### Table of mean nearest-neighbour distance and density for crystals that contain vanadium

Calculated with r2SCAN+SOC in the unnamed plane-wave code: mean nearest-neighbour distance and density for 8 crystals that contain vanadium. Mean atomic mass is not a calculated result. It follows from the formula.

\begin{tabular}{lrrrr}
\hline
crystal & structure & mean atomic mass (u) & mean nearest-neighbour distance (Å) & density (g/cm³) \\
\hline
V2C & CdI2 type & 38.0 & 2.0175 & 5.861 \\
V7Rh & Im-3m & 57.4 & 2.5771 & 7.239 \\
VGe2 & I4/mmm & 65.4 & 2.6377 & 7.504 \\
V3Mo2 & R-3m & 68.9 & 2.5965 & 8.107 \\
Nb2V3Mo & R-3m & 72.4 & 2.6811 & 7.712 \\
VRh8 & I4/mmm & 97.1 & 2.6330 & 11.850 \\
TaV & CsCl type & 115.9 & 2.7303 & 12.289 \\
V2Ir3Ru3 & R-3m & 122.7 & 2.6785 & 14.957 \\
\hline
\end{tabular}

The mean nearest-neighbour distance of TaV, 2.7303 Å, is the largest in the table. That of V2C, 2.0175 Å, is the smallest. On the whole, mean nearest-neighbour distance follows mean atomic mass: the higher the mean atomic mass, the larger the mean nearest-neighbour distance, with exceptions. One exception: the mean atomic mass of V3Mo2 is higher than that of VGe2, 68.9 u against 65.4 u, yet its mean nearest-neighbour distance, 2.5965 Å, is smaller than 2.6377 Å.